A table of density of states near the Fermi level and Fermi velocity for crystals that contain aluminium

Using Quantum ESPRESSO with r2SCAN, I calculated the density of states near the Fermi level and Fermi velocity of 9 crystals that contain aluminium, and these are the values. The geometries used here had been relaxed with PBE in advance. Only the mean atomic mass is not a calculated quantity here, since it follows from the formula.

| crystal | structure | DOS within 0.2 eV of the Fermi level (states/eV per atom) | mean Fermi velocity (×10⁵ m/s) | mean atomic mass (u) |
|---|---|---|---|---|
| AlCu | C2/m | 0.3 | 10.16 | 45 |
| ZnAl | R-3m | 0.3 | 14.59 | 46 |
| ZnAl | CsCl type | 0.3 | 17.65 | 46 |
| NbAlCo2 | P4/mmm | 0.7 | 4.05 | 59 |
| AlMo | P4/mmm | 0.6 | 7.35 | 61 |
| NbAlRu2 | P4/mmm | 0.3 | 4.73 | 81 |
| TaAlCoNi | P4mm | 0.6 | 3.72 | 81 |
| TaAlCo2 | P4/mmm | 0.7 | 3.86 | 81 |
| TiAlCoIr | Pmmm | 0.4 | 4.27 | 82 |

Broadly, the Fermi velocity falls as the density of states near the Fermi level rises across the table, though not in every case. An exception to this tendency: NbAlCo2 has a density of states near the Fermi level of 0.7 states/eV per atom, above the 0.6 states/eV per atom of TaAlCoNi, but its Fermi velocity (4.05 ×10⁵ m/s) is higher than that of TaAlCoNi (3.72 ×10⁵ m/s).